Point defects in crystals that contain gallium, maximum shift of a host atom, maximum gap near the Fermi level and outward shift of the neighbours

For 10 point defects in crystals that contain gallium, we calculated the maximum shift of a host atom, maximum gap near the Fermi level and outward shift of the neighbours with PBEsol, using GPAW. The results are collected in the following table.

```
crystal,crystal structure,defect,max. shift of a host atom (Å),max. gap near the Fermi level (eV),mean outward shift of neighbours (Å)
AlGaTe2,–,"Al-on-Ga antisite, sheet, cell of 36 atoms",0.0,1.825,0.02
AlGa4As5,Imm2,"Ga-on-As antisite (next to 4 Ga), cell of 30 atoms",0.1,0.247,-0.02
AlGa2As3,I-4m2,"As-on-Ga antisite, cell of 30 atoms",0.1,0.494,0.12
Zn2GaCuSe4,I-42m,"Ga vacancy, cell of 31 atoms",0.2,0.684,-0.15
AlGaAg2Se4,I-4,"Ag-on-Ga antisite, cell of 32 atoms",0.2,0.570,0.11
Ga3AlAs4,I-42m,"Al vacancy, cell of 39 atoms",0.3,0.617,-0.31
GaAl3As4,Amm2,"As vacancy (next to 4 Al), cell of 31 atoms",0.4,0.525,-0.29
GaAlAs2,Cm,"As vacancy (site 1 of 8), cell of 31 atoms",0.6,0.202,-0.19
GaSe,–,"Ga vacancy (site 1 of 3), sheet, cell of 35 atoms",0.7,1.332,-0.44
Al2Ga3In2As7,Cm,"As vacancy (next to 2 Ga and 2 In), cell of 27 atoms",0.9,0.335,-0.27
```

Looking at the maximum shift of a host atom column, the values range from 0.0 Å for the Al-on-Ga antisite in AlGaTe2 up to 0.9 Å for the As vacancy in Al2Ga3In2As7. The maximum shift of a host atom and the outward shift of the neighbours tend to move in opposite directions: where the maximum shift of a host atom is larger, the outward shift of the neighbours is usually smaller. This does not hold for the Ag-on-Ga antisite in AlGaAg2Se4 and the Ga-on-As antisite in AlGa4As5. The maximum shift of a host atom of the Ag-on-Ga antisite in AlGaAg2Se4 is larger (0.2 Å against 0.1 Å), but its outward shift of the neighbours of 0.11 Å is larger than the -0.02 Å of the Ga-on-As antisite in AlGa4As5.